# Values of band gaps across crystals of space group P4/mmm that contain oxygen

Below are calculated band gaps for 7 crystals of space group P4/mmm that contain oxygen. The method throughout is WC, and the code is FLEUR. The crystal structures were relaxed beforehand with PBEsol, not with the method used for these values. We list the mean atomic mass for reference only, since it comes from the formula and not from the calculations.

```
crystal    mean atomic mass (u)  band gap (eV)
ScNbPb2O6                  64.8            1.4
RbLaSn2O6                  55.8            1.3
Sr2TiPbO6                  52.6            0.3
KLaSn2O6                   51.1            1.5
NaLaSn2O6                  49.5            1.6
Ca2SeO                     43.8            2.0
BaCaTi2O6                  36.9            1.8
```

The mean atomic mass and the band gap mostly move in opposite directions here, with a few crystals out of step. Take ScNbPb2O6 (mean atomic mass 64.8 u, band gap 1.4 eV) and Sr2TiPbO6 (mean atomic mass 52.6 u, band gap 0.3 eV). The first has the higher mean atomic mass, but its band gap is larger, which goes against the trend. Look at NaLaSn2O6 1.6 eV, KLaSn2O6 1.5 eV, RbLaSn2O6 1.3 eV. One element is swapped for the next one down its group each time, and the band gap decreases at every step. Of all the entries, Ca2SeO has the largest band gap, at 2.0 eV, and Sr2TiPbO6 has the smallest, at 0.3 eV.